**Mean nearest-neighbour distance and band gap of crystals of space group I-4m2 that contain oxygen from calculation**

The following table reports calculated mean nearest-neighbour distance and band gap for 20 crystals of space group I-4m2 that contain oxygen, obtained with PBE in CP2K.

| crystal | mean nearest-neighbour distance (Å) | band gap (eV) |
|---|---|---|
| W4BO | 2.168 | 0.0 |
| Mg3Cd2O5 | 2.082 | 0.9 |
| YNbO4 | 2.031 | 1.8 |
| TiSnO4 | 2.007 | 2.2 |
| MgZn2O3 | 2.005 | 1.3 |
| TiWO4 | 1.963 | 0.0 |
| HfGeO4 | 1.960 | 2.6 |
| Hf2SiPbO8 | 1.899 | 2.0 |
| LaTi2TaO8 | 1.896 | 2.5 |
| ZrHf2SiO8 | 1.853 | 4.1 |
| LaV2BiO8 | 1.853 | 3.0 |
| ZrNbGe2O8 | 1.838 | 0.0 |
| LaLuV2O8 | 1.836 | 2.9 |
| LaV2InO8 | 1.833 | 2.1 |
| LaTaSiGeO8 | 1.805 | 3.0 |
| YNbSiGeO8 | 1.783 | 2.7 |
| Hf2SiGeO8 | 1.772 | 4.6 |
| LaTaSi2O8 | 1.755 | 3.0 |
| YTaSi2O8 | 1.731 | 3.3 |
| ScTaSi2O8 | 1.712 | 3.6 |

The band gap and the mean nearest-neighbour distance are inversely correlated: where the band gap is larger, the mean nearest-neighbour distance is usually smaller. This trend is not without exceptions. TiSnO4 has a larger band gap than ZrNbGe2O8 (2.2 eV against 0.0 eV), yet its mean nearest-neighbour distance is larger (2.007 Å against 1.838 Å). Among the crystals considered, W4BO has the largest mean nearest-neighbour distance (2.168 Å), whereas ScTaSi2O8 has the smallest mean nearest-neighbour distance (1.712 Å).